## Density of states near the Fermi level and mean nearest-neighbour distance of crystals that contain carbon

Calculated values of density of states near the Fermi level and mean nearest-neighbour distance are reported here for 6 crystals that contain carbon. They were obtained with GPAW at the revPBE level.

```
crystal,DOS within 0.2 eV of the Fermi level (states/eV per atom),mean nearest-neighbour distance (Å)
HfWC (P3m1),0.319,2.20
HfC (NiAs type),0.230,2.39
TiTaC2 (P4/mmm),0.306,2.21
TaC (rock salt),0.326,2.25
TiMoC (P3m1),0.626,2.13
HfMoC (P3m1),0.640,2.20
```

The density of states near the Fermi level ranges from 0.230 states/eV per atom for HfC to 0.640 states/eV per atom for HfMoC. There is a general tendency for the density of states near the Fermi level to decrease as the mean nearest-neighbour distance increases. A comparison of TaC and HfWC runs against this tendency. TaC has the larger mean nearest-neighbour distance of the two (2.25 Å against 2.20 Å), while its density of states near the Fermi level (0.326 states/eV per atom) is higher than that of HfWC (0.319 states/eV per atom). TiTaC2 and HfMoC have almost the same mean nearest-neighbour distance (2.21 Å and 2.20 Å) but clearly different values of density of states near the Fermi level (0.306 states/eV per atom and 0.640 states/eV per atom).